### Crystals that contain oxygen and their band gaps

For 14 crystals that contain oxygen, band gaps were calculated with GPAW 26.7.0 at the PBE0@PBE level, and the results are collected below. The crystal structures used here had been relaxed beforehand with LDA. As for the mean atomic mass, it is given by the formula rather than computed.

```
crystal    structure  mean atomic mass (u)  band gap (eV)
Ba2I2O          Ibam                 108.9            4.7
Sr2TaBiO6       I4/m                  66.1            4.4
SrHf2SnO6       Amm2                  65.9            5.2
Cs2TaNbO6     P4/mmm                  63.6            3.8
BaZr2PbO6     P4/mmm                  62.3            5.6
SrCaHf2O6       Imm2                  58.1            6.7
WO3        ReO3 type                  58.0            2.8
Ta3NbO10          Pm                  56.8            5.5
SiGe2SnO8       C2/m                  35.0            4.9
MgZn2O3         P3m1                  33.8            3.9
MgGa2O4       spinel                  32.5            6.0
ZnAlGaO4         R3m                  32.3            4.8
ZrSiO4          Cmmm                  30.6            4.2
LiNbO3           R3c                  29.6            6.1
```

Across these crystals, band gap does not follow mean atomic mass in any obvious way. Among these crystals, SrCaHf2O6 has the largest band gap (6.7 eV) and WO3 the smallest (2.8 eV).